**Elemental crystals: calculated density and volume per atom**

The table below lists the density and volume per atom of 10 elemental crystals, all calculated with BLYP in JDFTx. As a rule, BLYP overestimates volumes slightly, so the densities it gives are slightly lower than measured ones.

| crystal | density (g/cm³) | volume per atom (Å³) |
|---|---|---|
| Li (bcc) | 0.6 | 20.11 |
| Be (hcp) | 1.9 | 7.96 |
| Al (Pm-3m) | 2.1 | 21.22 |
| Al (fcc) | 2.6 | 17.10 |
| Ga (Pm-3m) | 5.5 | 21.08 |
| Cu (fcc) | 8.3 | 12.72 |
| Mo (bcc) | 9.7 | 16.38 |
| Pb (fcc) | 10.0 | 34.54 |
| Pd (fcc) | 10.9 | 16.22 |
| Rh (fcc) | 11.5 | 14.84 |

- Of all the crystals in the table, Rh has the highest density, 11.5 g/cm³, and Li the lowest, 0.6 g/cm³.
- If we compare the density with the volume per atom, no clear pattern emerges from these crystals.
- Dividing the mean atomic mass, in u, by the volume per atom, in Å³, and multiplying by 1.6605 gives the density in g/cm³.